For 10 point defects in crystals that contain nitrogen, the gap between filled and empty levels and maximum atomic spin moment given below were calculated at the TPSS level using VASP. All calculations start from geometries previously relaxed with PBEsol.

```
crystal   crystal structure                                                                 defect  gap between filled and empty levels (eV)  max. spin moment of an atom (μB)
Si3Ge3N8                 Pm                             Ge vacancy (site 3 of 3), cell of 27 atoms                                     0.000                               0.7
InAlN2                 P3m1                                           Al vacancy, cell of 35 atoms                                     0.000                               0.5
AlBN2                 P-4m2                                           Al vacancy, cell of 63 atoms                                     0.000                               0.2
SiGeSnN4                 Cc                                             Nb-doped, cell of 28 atoms                                     0.000                               0.5
Sn3N4                 Fd-3m                                             In-doped, cell of 28 atoms                                     0.000                               0.1
AlN               rock salt                                             Sn-doped, cell of 54 atoms                                     0.059                               0.3
Si3N4                 I-43d                                           Si vacancy, cell of 27 atoms                                     0.080                               0.5
BN                   Cmc2_1  Si-doped, +1.6% biaxial strain in the (11-20) plane, cell of 32 atoms                                     0.214                               0.2
ScGaInN3               Imm2  Ga vacancy, −2.4% biaxial strain in the (001) plane, cell of 29 atoms                                     0.232                               0.5
AlB3N4                 Amm2                              B vacancy (site 1 of 2), cell of 47 atoms                                     0.378                               0.5
```

Averaged over the 3 crystals that contain boron, the gap between filled and empty levels is 0.197 eV. For the remaining crystals the mean is 0.053 eV. For these crystals, gap between filled and empty levels and maximum atomic spin moment vary largely independently of one another.